The following table gives calculated longitudinal speed of sound, c-axis thermal expansion coefficient at 300 K and elastic constant C12 for 8 crystals of space group P3m1. The calculations used PET-OMAD-S as implemented in UPET.

```
crystal    longitudinal speed of sound (km/s)  c-axis thermal expansion coefficient at 300 K (×10⁻⁶/K)  C12 (GPa)
MgZnBeTe3                               3.861                                                        7         30
GaB2P3                                  7.548                                                        1         62
Si2Sn                                   5.240                                                        3         43
BaAlSiH                                 4.987                                                       25         33
Al2InAs3                                4.819                                                        3         42
ScCuS2                                  5.954                                                       18         60
CaAlSiH                                 6.674                                                       40         50
GaAlAs2                                 5.071                                                        1         51
```

The longitudinal speed of sound ranges from 3.861 km/s for MgZnBeTe3 to 7.548 km/s for GaB2P3. Where the elastic constant C12 is higher, the longitudinal speed of sound is usually higher too. One departure from the trend concerns Al2InAs3 and BaAlSiH. The elastic constant C12 is 42 GPa for Al2InAs3 and 33 GPa for BaAlSiH, while the longitudinal speed of sound is 4.819 km/s and 4.987 km/s respectively, so the longitudinal speed of sound of Al2InAs3 is lower. The elastic constant C12 hardly distinguishes CaAlSiH from GaAlAs2, at 50 GPa and 51 GPa, whereas the longitudinal speed of sound differs clearly: 6.674 km/s against 5.071 km/s.